For 14 crystals of four elements, the formation energy and density given below were obtained from PBEsol calculations carried out in GPAW.

| crystal | formation energy (eV/atom) | density (g/cm³) |
|---|---|---|
| Al3NiRhIr (P4mm) | -0.87 | 9.4 |
| Al4SbAs2P (Pm) | -0.36 | 3.6 |
| K2CuPbCl6 (Fm-3m) | -1.31 | 3.5 |
| AlGaTeS2 (Imm2) | -0.71 | 3.8 |
| Zn4SiGe3As8 (C2) | -0.10 | 5.2 |
| SiGe3Sn2N8 (C2) | -0.14 | 5.8 |
| BiSbTe2Se2 (C2/m) | -0.16 | 6.4 |
| YRhRu2Si2 (Cmmm) | -0.80 | 7.9 |
| Hg6TeSeS4 (P3m1) | -0.19 | 7.7 |
| Cu4SiGeO8 (I-4m2) | -1.16 | 5.3 |
| AlGaIn2As4 (P-4m2) | -0.27 | 5.1 |
| Ta3Al2Mo3C4 (P3m1) | -0.44 | 10.2 |
| ZrHfPb2Se6 (Cm) | -0.80 | 6.2 |
| Ba3CaNb2O9 (P6_3/mmc) | -3.02 | 5.7 |

No clear relation between density and formation energy is apparent in this table. With 10.2 g/cm³, Ta3Al2Mo3C4 has the highest density of all entries, whereas the density of K2CuPbCl6, 3.5 g/cm³, is the lowest. For the crystals that contain arsenic, 3 in number, the density averages 4.6 g/cm³. The others average 6.5 g/cm³.